Table of densities for crystals of space group C2/m

Listed are 9 crystals of space group C2/m with their densities, as calculated in VASP with PBEsol. The mean atomic mass was not calculated but followed from the formula.

\begin{tabular}{lrr}
\hline
crystal & density (g/cm³) & mean atomic mass (u) \\
\hline
NiAu & 15.5 & 128 \\
AgInTe2 & 7.6 & 119 \\
Al2PtRh & 10.3 & 88 \\
Ta2Nb5P7 & 7.8 & 75 \\
Mg3Sb2 & 4.1 & 63 \\
TiFe2 & 7.4 & 53 \\
LaAlCu2O4 & 5.4 & 45 \\
Ti2Nb3N5 & 7.4 & 44 \\
NbCuO3 & 4.9 & 41 \\
\hline
\end{tabular}

Where the density was higher, the mean atomic mass was mostly higher too. The comparison of Ti2Nb3N5 with Mg3Sb2 ran the other way. With 7.4 g/cm³ against 4.1 g/cm³, Ti2Nb3N5 had the higher density, yet its mean atomic mass of 44 u was lower than the 63 u of Mg3Sb2.

Even though its atoms were heavier, Mg3Sb2 was less dense than Ti2Nb3N5. The reason was the larger volume per atom of Mg3Sb2, 25.821 Å³ compared with 10.024 Å³, since density equals mean atomic mass over volume per atom. At the top of the range in density stood NiAu with 15.5 g/cm³, and at the bottom Mg3Sb2 with 4.1 g/cm³.